Summary of maximum atomic spin moment and maximum gap near the Fermi level for point defects in crystals that contain aluminium

The maximum atomic spin moment and maximum gap near the Fermi level of 9 point defects in crystals that contain aluminium were calculated with VASP at the B3LYP level and are collected in the table. The crystal structures had been relaxed beforehand with r2SCAN.

```
crystal	crystal structure	defect	max. spin moment of an atom (μB)	max. gap near the Fermi level (eV)
Al5GaAs2P4	Cm	Ga-on-As antisite (next to 2 Al and 2 Ga), cell of 36 atoms	0.34	0.8
Al3SbAs2	P3m1	Al vacancy (site 3 of 6), cell of 35 atoms	0.13	0.9
AlGa3In2N6	P3m1	In vacancy (site 1 of 2), cell of 35 atoms	0.53	1.1
Al8SbAs7	C2	3.57% Sn	0.20	1.2
Al3As2P	I-4m2	Al vacancy (next to 4 As), cell of 29 atoms	0.29	1.3
AlGaAsP	R3m	Si-doped, cell of 28 atoms	0.06	1.5
Al3B4N7	R3m	4.76% C	0.35	2.1
HfTiAl4O10	Amm2	10% N	0.56	2.1
Cs2AlAgCl6	Fm-3m	Sn-doped, cell of 40 atoms	0.22	2.3
```

Of these crystals, Sn-doped Cs2AlAgCl6 has the largest maximum gap near the Fermi level, at 2.3 eV, whilst the Ga-on-As antisite in Al5GaAs2P4 has the smallest maximum gap near the Fermi level, at 0.8 eV. In this table there is no clear relation between maximum atomic spin moment and maximum gap near the Fermi level. Of the crystals listed, 5 contain arsenic. Their mean maximum gap near the Fermi level is 1.1 eV, compared with 1.9 eV for the rest.